**Band gap, maximum zone-centre phonon frequency without LO shift and mean nearest-neighbour distance for a set of crystals of space group R-3m**

The band gap, maximum zone-centre phonon frequency without LO shift and mean nearest-neighbour distance in this table were calculated for 7 crystals of space group R-3m with PBEsol. The calculations were run in VASP 6.6.1. The column for mean atomic mass needs no calculation, since it follows from the chemical formula.

| crystal | band gap (eV) | mean atomic mass (u) | max. phonon at Γ, no LO shift (cm⁻¹) | mean nearest-neighbour distance (Å) |
|---|---|---|---|---|
| MgAl | 0.0 | 26 | 305.9 | 2.9890 |
| AgGaS2 | 0.8 | 60 | 402.3 | 2.3508 |
| Ga2AsP | 0.0 | 61 | 210.3 | 2.5674 |
| CaHfN2 | 0.4 | 62 | 622.5 | 2.2808 |
| NaTlF2 | 2.5 | 66 | 287.6 | 2.4576 |
| MgSnSe2 | 0.3 | 75 | 226.0 | 2.8208 |
| Ta2Al3Cu | 0.0 | 84 | 551.3 | 2.6031 |

The band gap and the mean nearest-neighbour distance tend to move in opposite directions: a larger band gap usually comes with a smaller mean nearest-neighbour distance. For NaTlF2 (band gap 2.5 eV, mean nearest-neighbour distance 2.4576 Å) and CaHfN2 (band gap 0.4 eV, mean nearest-neighbour distance 2.2808 Å), the tendency fails: the larger band gap belongs to NaTlF2, yet its mean nearest-neighbour distance is larger. A further case of this kind is MgSnSe2 compared with Ga2AsP. Although MgSnSe2 has the larger band gap of the two, at 0.3 eV against 0.0 eV, its mean nearest-neighbour distance is larger, at 2.8208 Å against 2.5674 Å.